## Computed mean nearest-neighbour distance and product of resistivity and mean free path of selected crystals of the CsCl type

For 9 crystals of the CsCl type, the table lists mean nearest-neighbour distance and product of resistivity and mean free path as calculated at the AM05 level in VASP 6.6.1.

```
crystal  mean nearest-neighbour distance (Å)  resistivity × mean free path (×10⁻¹⁶ Ω m²)
ZrOs                                   2.808                                        16.8
TiOs                                   2.647                                        18.2
AlRu                                   2.575                                         5.5
YZn                                    3.055                                        10.0
CaLi                                   3.435                                        11.2
HfOs                                   2.784                                        22.2
OsSi                                   2.538                                        16.1
YCu                                    2.973                                        11.3
CoGe                                   2.492                                         7.9
```

The mean nearest-neighbour distance is largest for CaLi and smallest for CoGe. There is no evident tendency linking product of resistivity and mean free path and mean nearest-neighbour distance among these entries. Down the group, the mean nearest-neighbour distance shows no steady trend: TiOs 2.647 Å, ZrOs 2.808 Å, HfOs 2.784 Å.